**A table of maximum shift of a host atom and gap between filled and empty levels for point defects in crystals that contain oxygen**

Below are calculated values of the maximum shift of a host atom and gap between filled and empty levels for 6 point defects in crystals that contain oxygen, obtained with PBE in GPAW 26.7.0.

| crystal | crystal structure | defect | max. shift of a host atom (Å) | gap between filled and empty levels (eV) |
|---|---|---|---|---|
| SiGe3O8 | P2/m | Si-on-Ge antisite (site 1 of 2), cell of 48 atoms | 0.088 | 1.80 |
| GeSnO4 | Cmmm | Sn-on-Ge antisite, cell of 24 atoms | 0.124 | 1.06 |
| PbCO4 | I4_1md | Pb vacancy, cell of 23 atoms | 0.737 | 0.00 |
| SiSn3O8 | Cmmm | H interstitial, cell of 25 atoms | 0.305 | 0.00 |
| Ti2SnPb3O9 | Pm | Pb vacancy (site 3 of 3), cell of 29 atoms | 0.566 | 0.63 |
| Ca4Al6O13 | I-43m | Ca vacancy, cell of 45 atoms | 0.587 | 0.00 |

The gap between filled and empty levels tends to run against the maximum shift of a host atom, being smaller for most crystals whose maximum shift of a host atom is larger. The Pb vacancy in Ti2SnPb3O9 and the H interstitial in SiSn3O8 go against this tendency: with a maximum shift of a host atom of 0.566 Å, the Pb vacancy in Ti2SnPb3O9 exceeds the H interstitial in SiSn3O8 (0.305 Å) in this respect, yet its gap between filled and empty levels, 0.63 eV, is larger than that of the H interstitial in SiSn3O8, 0.00 eV.